The formation energy and band gap of 12 crystals of space group R-3c were calculated with PBE in GPAW and are tabulated below. The mean atomic mass follows directly from the composition and is not a result of the calculations. PBE usually gives band gaps smaller than those measured.

| crystal | formation energy (eV/atom) | band gap (eV) | mean atomic mass (u) |
|---|---|---|---|
| VAl5 | −0.175 | 0.0 | 30.98 |
| YTiO3 | −3.129 | 0.0 | 36.95 |
| YCrO3 | −2.749 | 1.6 | 37.78 |
| AlInO3 | −2.155 | 2.0 | 37.96 |
| Al5Ru | −0.242 | 0.0 | 39.33 |
| Y2O3 | −3.550 | 4.5 | 45.16 |
| NaSr3SbO6 | −2.333 | 3.0 | 45.78 |
| AlInS3 | −0.679 | 1.0 | 47.60 |
| TaAl5 | −0.195 | 0.0 | 52.64 |
| ZrCdS3 | −1.070 | 1.1 | 59.96 |
| CuBiO3 | −0.700 | 0.0 | 64.10 |
| AlInSe3 | −0.516 | 0.0 | 75.74 |

The highest formation energy, −0.175 eV/atom, belongs to VAl5, the lowest, −3.550 eV/atom, to Y2O3. A larger band gap tends to go with a lower formation energy. The tendency does not hold for ZrCdS3 and YTiO3: the band gap of ZrCdS3 is larger (1.1 eV against 0.0 eV), while its formation energy is higher (−1.070 eV/atom against −3.129 eV/atom). Averaged over the 3 crystals that contain yttrium, the formation energy is −3.143 eV/atom, compared with −0.896 eV/atom for the rest.